Tabulated are calculated minimum optical phonon frequency, maximum zone-centre phonon frequency without LO shift, shear modulus and mean nearest-neighbour distance (MACE-MPA-0, MACE 0.3.16) for 10 crystals of four elements.

```
crystal      structure  min. optical phonon at Γ (cm⁻¹)  max. phonon at Γ, no LO shift (cm⁻¹)  shear modulus (GPa)  mean nearest-neighbour distance (Å)
AlHgNO            Pmma                            45.06                                875.85                 30.6                                 1.87
BiSbAs2O10         P-1                            57.85                                822.70                 28.8                                 1.80
Y2ScTaO7          Cmmm                          −217.53                                789.76                 77.3                                 2.11
YNbCd2O6            Cc                            52.69                                713.62                 11.8                                 2.07
SrSn2PbO6       P4/mmm                           −95.82                                705.24                 81.8                                 2.22
ZrNb5CN5          P4mm                            43.43                                614.67                 87.8                                 2.20
Al10Co3PtRh         Pm                            73.73                                388.51                 66.9                                 2.44
MgZn4SeS4          R3m                            43.30                                360.14                 27.4                                 2.39
CrAgWS4           P2/m                          −102.60                                355.89                 13.6                                 2.40
MnNi4Pd2Pt        Pmmm                            96.44                                232.64                 80.0                                 2.61
```

Here the minimum optical phonon frequency does not follow the mean nearest-neighbour distance in any evident way. For MgZn4SeS4 and CrAgWS4, the mean nearest-neighbour distances are close (2.39 Å, 2.40 Å), the minimum optical phonon frequencies distinctly apart (43.30 cm⁻¹, −102.60 cm⁻¹).

Where the phonon table shows a negative frequency, the mode is imaginary and the structure is unstable in this form.